**Crystals that contain aluminium and their calculated effective electron mass and minimum direct gap**

For 14 crystals that contain aluminium, the table gives the effective electron mass and minimum direct gap. These are calculated values, obtained with PBE in FLEUR MaX-R8.1. The atomic positions and cell shapes come from an earlier relaxation with PBEsol. Unlike the other columns, the mean atomic mass needs no calculation of this kind, since the formula alone fixes it.

| crystal | structure | electron mass (mₑ) | mean atomic mass (u) | minimum direct gap (eV) |
|---|---|---|---|---|
| LaLuAl2O6 | R32 | 1.8 | 46.38 | 5.01 |
| LaAlO3 | cubic perovskite | 0.6 | 42.78 | 3.65 |
| Sc2AlGaO6 | P-6m2 | 0.6 | 28.26 | 3.45 |
| YAlO3 | R32 | 0.5 | 32.78 | 4.38 |
| YAlO3 | cubic perovskite | 0.5 | 32.78 | 3.48 |
| Al2O3 | R-3c | 0.4 | 20.39 | 6.13 |
| YScAl2N4 | Pmm2 | 0.4 | 30.48 | 0.94 |
| Sc2AlInN4 | P4/mmm | 0.3 | 35.97 | 0.86 |
| AlInO3 | R3m | 0.3 | 37.96 | 2.54 |
| AlInO3 | R32 | 0.3 | 37.96 | 2.89 |
| AlGaIn2O6 | R3 | 0.2 | 42.23 | 2.41 |
| YAlIn2N4 | Pm | 0.2 | 50.19 | 1.05 |
| Al2GaAs3 | I-4m2 | 0.1 | 58.08 | 1.30 |
| AlIn2N3 | I-4m2 | 0.1 | 49.77 | 0.55 |

The minimum direct gap ranges from 0.55 eV for AlIn2N3 up to 6.13 eV for Al2O3. In most of the table, the effective electron mass grows with the minimum direct gap, so that a larger minimum direct gap tends to come with a larger effective electron mass. Al2O3 and Sc2AlGaO6 go against the tendency. Although the minimum direct gap of Al2O3 is larger (6.13 eV versus 3.45 eV), its effective electron mass is smaller than that of Sc2AlGaO6 (0.4 mₑ versus 0.6 mₑ). AlGaIn2O6 and YScAl2N4 also go against the tendency. Although AlGaIn2O6 has the larger minimum direct gap (2.41 eV compared with 0.94 eV), its effective electron mass (0.2 mₑ) is smaller than that of YScAl2N4 (0.4 mₑ). The mean minimum direct gap is 3.77 eV for the 9 crystals that contain oxygen and 0.94 eV for all the others.